This table gives calculated elastic constant C44, elastic constant C12, minimum optical phonon frequency and Poisson's ratio for 20 crystals of three elements. All values come from PBEsol+D3(BJ) calculations that we run in SIESTA.

```
crystal          structure  C44 (GPa)  C12 (GPa)  min. optical phonon at Γ (cm⁻¹)  Poisson's ratio
NaCdF3    cubic perovskite        6.1      30.56                             -135            0.380
ZnHgSe2              P-4m2       23.5      54.46                               20            0.400
Cd4HgSe5             I-4m2       19.7      39.89                               21            0.392
Cs4SeS4              P-43m        6.4      11.85                               27            0.318
Zn5Te2S3             I-4m2       28.6      36.39                               30            0.335
MgCd4Se5             I-4m2       20.6      38.11                               32            0.384
AlIn5P6               P3m1       26.9      53.72                               34            0.304
In2SeS                 R3m       14.4      26.21                               42            0.283
LaAgF4                R-3m       16.2      64.98                               46            0.353
Ga2AsP                P3m1       36.9      51.71                               58            0.255
Zn2PBr                P3m1        6.8      57.03                               61            0.348
In3BP4               P-43m       53.0      66.61                               66            0.293
Al2SeS                 R3m       12.8      27.80                               71            0.249
Al5As2P3             I-4m2       56.0      35.88                               77            0.279
Al3P2N                P3m1       41.1      65.35                               83            0.297
CdSnO3                 R32       50.6     157.77                               95            0.352
ZnSnO3                 R32       59.3     156.78                              119            0.341
Al2PN                 P3m1       46.0      81.77                              140            0.301
LuAl3O6                 R3      110.0     163.91                              149            0.265
Ca2MgO3              P-3m1       99.8      76.88                              175            0.219
```

- Most crystals follow one pattern here: the higher the minimum optical phonon frequency, the higher the elastic constant C44.
- The trend breaks for Al2SeS and Zn5Te2S3. Although the minimum optical phonon frequency of Al2SeS is higher (71 cm⁻¹, compared with 30 cm⁻¹ for Zn5Te2S3), the elastic constant C44 of Al2SeS is lower (12.8 GPa, compared with 28.6 GPa).
- The highest minimum optical phonon frequency we find is that of Ca2MgO3, 175 cm⁻¹, and the lowest minimum optical phonon frequency is that of NaCdF3, -135 cm⁻¹.

When the table gives a negative phonon frequency, we read it as an imaginary frequency. It indicates that the crystal is not stable in the structure we use here.